## Change in volume per atom and maximum atomic spin moment of point defects in crystals that contain cobalt

Values of change in volume per atom and maximum atomic spin moment for 9 point defects in crystals that contain cobalt are given below. They were computed with VASP using PBEsol.

| crystal | crystal structure | defect | change in volume (%) | max. spin moment of an atom (μB) |
|---|---|---|---|---|
| FeCo3S8 | R-3 | Se-doped, cell of 24 atoms | 1.112 | 0.64 |
| AlCo | WC type | Ru-doped, cell of 36 atoms | 0.895 | 0.74 |
| Fe3Co | Pmma | 12.5% Ni | 0.075 | 2.62 |
| Fe3CoB4 | Amm2 | Mn-doped, cell of 24 atoms | 0.575 | 1.78 |
| Co5Ru2Si2Ge2 | P3m1 | 20% Al | 4.525 | 1.13 |
| Co | fcc | 12.5% Ni | −0.090 | 1.63 |
| Co3Mo | P6_3/mmc | W-doped, cell of 24 atoms | 0.124 | 0.32 |
| Al4CoNi3 | P4/mmm | 16.7% Pt, +1.5% biaxial strain in the (001) plane | 2.326 | 0.10 |
| Fe2CoNi | P4/mmm | 25% Au | 4.410 | 2.55 |

Change in volume per atom: maximum 4.525 % for Co5Ru2Si2Ge2 with 20% Al, minimum −0.090 % for Co with 12.5% Ni. Change in volume per atom and maximum atomic spin moment show no clear relation in this table.